We calculate the density of states near the Fermi level and Fermi velocity of 9 crystals that contain nickel with r2SCAN, using the unnamed plane-wave code, and collect the results in the table below. We first relax all structures with PBE and then run the calculations on them. We take the mean atomic mass directly from the formula, not from the calculations.

| crystal | DOS within 0.2 eV of the Fermi level (states/eV per atom) | mean atomic mass (u) | mean Fermi velocity (×10⁵ m/s) |
|---|---|---|---|
| Ni2Si (antifluorite) | 0.7 | 48 | 4.4 |
| NiPtW2 (C2/m) | 0.8 | 155 | 4.8 |
| MnFeNi (I4mm) | 0.6 | 56 | 4.5 |
| Zn2NiPd (Pmmm) | 0.3 | 74 | 8.4 |
| Ni2Pd (P-3m1) | 1.2 | 75 | 3.1 |
| Fe2Ni (I4/mmm) | 0.7 | 57 | 4.3 |
| NiCuRu (Fmm2) | 1.4 | 74 | 2.7 |
| Fe2NiPt (C2/m) | 0.8 | 91 | 3.4 |
| NiCuIr (Fmm2) | 1.0 | 105 | 3.4 |

The table shows a tendency for the Fermi velocity to decrease as the density of states near the Fermi level increases. A case that does not fit is the comparison of NiPtW2 (density of states near the Fermi level 0.8 states/eV per atom, Fermi velocity 4.8 ×10⁵ m/s) with Ni2Si (density of states near the Fermi level 0.7 states/eV per atom, Fermi velocity 4.4 ×10⁵ m/s), where the higher density of states near the Fermi level is accompanied by a higher Fermi velocity. NiCuRu has the highest density of states near the Fermi level in the table (1.4 states/eV per atom), and Zn2NiPd has the lowest density of states near the Fermi level (0.3 states/eV per atom).